## Point defects in crystals that contain phosphorus and their gap between filled and empty levels and maximum atomic spin moment

This section reports the gap between filled and empty levels and maximum atomic spin moment of 10 point defects in crystals that contain phosphorus. The values were computed at the PBEsol0 level using VASP 6.6.1. Before these calculations, all structures were relaxed with PBEsol.

\begin{tabular}{lrrrr}
\hline
crystal & crystal structure & defect & gap between filled and empty levels (eV) & max. spin moment of an atom (μB) \\
\hline
Al6AsP5 & P3m1 & P vacancy (site 2 of 5), cell of 35 atoms & 0.000 & 0.1 \\
Al6InP7 & R3m & P vacancy (site 5 of 7), cell of 41 atoms & 0.000 & 0.1 \\
GaAlP2 & P3m1 & P vacancy (site 6 of 6), cell of 35 atoms & 0.000 & 0.1 \\
Ga3In2As3P2 & Cm & Ga vacancy (next to 2 As and 2 P), cell of 29 atoms & 0.556 & 0.2 \\
In4SbAs2P & Pmm2 & Sb vacancy, cell of 31 atoms & 1.005 & 0.0 \\
BaPS3 & P2\_1/c & 25\% Ge & 1.196 & 0.1 \\
Al2AsP & Cm & 8.33\% Sn & 1.306 & 0.2 \\
Na3AlP2 & Ibam & Si-doped, cell of 24 atoms & 1.404 & 0.2 \\
Al3GaAs2P2 & Cm & Ti-doped, cell of 32 atoms & 2.362 & 0.8 \\
PH4F & P6\_3mc & O-doped, cell of 36 atoms & 3.796 & 0.4 \\
\hline
\end{tabular}

The maximum atomic spin moment and the gap between filled and empty levels tend to increase together. The P vacancy in Al6AsP5 and the Sb vacancy in In4SbAs2P run against this tendency. The P vacancy in Al6AsP5 has the larger maximum atomic spin moment (0.1 μB against 0.0 μB), yet its gap between filled and empty levels is smaller (0.000 eV against 1.005 eV). The Ga vacancy in Ga3In2As3P2 and BaPS3 with 25% Ge form a second exception. The Ga vacancy in Ga3In2As3P2 has the larger maximum atomic spin moment of the two, at 0.2 μB against 0.1 μB. Its gap between filled and empty levels, however, is smaller than that of BaPS3 with 25% Ge, at 0.556 eV against 1.196 eV.